For 7 crystals of space group I-4, the effective hole mass and static permittivity were calculated with PBEsol, using the unnamed plane-wave code, and are listed in the table.

```
crystal,hole mass (mₑ),static relative permittivity
AlAgSiTe4,0.3,12.61
ZnGa2Se4,0.3,11.01
AlGaAg2S4,0.5,9.18
MgAlGaSe4,0.6,8.96
LiAgB2S4,1.0,8.88
AlAgSiSe4,1.0,9.81
AlAgSiS4,1.3,8.05
```

Among these crystals, AlAgSiTe4 has the highest static permittivity (12.61) and AlAgSiS4 the lowest (8.05). In most cases, a crystal whose static permittivity is higher has a smaller effective hole mass. The trend does not hold for AlAgSiSe4 and MgAlGaSe4. Although AlAgSiSe4 has a higher static permittivity (9.81 versus 8.96), its effective hole mass is larger, at 1.0 mₑ compared with 0.6 mₑ.